**Calculated Fermi velocity and density of states near the Fermi level of crystals of space group R-3m that contain gold**

For 7 crystals of space group R-3m that contain gold, the Fermi velocity and density of states near the Fermi level were calculated with PBE using CP2K. The results are tabulated below. Do not count the mean atomic mass among the results. You can work it out from the formula.

<table>
<tr><th>crystal</th><th>mean Fermi velocity (×10⁵ m/s)</th><th>mean atomic mass (u)</th><th>DOS within 0.2 eV of the Fermi level (states/eV per atom)</th></tr>
<tr><td>Ag3Au</td><td>13.14</td><td>130</td><td>0.265</td></tr>
<tr><td>AuSbS2</td><td>6.67</td><td>96</td><td>0.285</td></tr>
<tr><td>AgAu</td><td>13.10</td><td>152</td><td>0.289</td></tr>
<tr><td>MgAu</td><td>11.10</td><td>111</td><td>0.323</td></tr>
<tr><td>CuAuO2</td><td>3.22</td><td>73</td><td>0.498</td></tr>
<tr><td>AuPt</td><td>6.07</td><td>196</td><td>0.625</td></tr>
<tr><td>AuPd</td><td>4.95</td><td>152</td><td>0.672</td></tr>
</table>

Start with the extremes. Ag3Au has the highest Fermi velocity in the table, at 13.14 ×10⁵ m/s. CuAuO2 has the lowest, at 3.22 ×10⁵ m/s. Now compare density of states near the Fermi level and Fermi velocity. Crystals with a higher density of states near the Fermi level mostly have a lower Fermi velocity. This is a tendency, not a strict rule. The trend does not hold for every pair. Compare AgAu with AuSbS2. The density of states near the Fermi level of AgAu is 0.289 states/eV per atom, that of AuSbS2 is 0.285 states/eV per atom. But the Fermi velocity of AgAu is higher, at 13.10 ×10⁵ m/s against 6.67 ×10⁵ m/s. AuSbS2 and AgAu have nearly equal density of states near the Fermi level, 0.285 states/eV per atom and 0.289 states/eV per atom. Yet for AuSbS2 the Fermi velocity is 6.67 ×10⁵ m/s, and for AgAu it is 13.10 ×10⁵ m/s.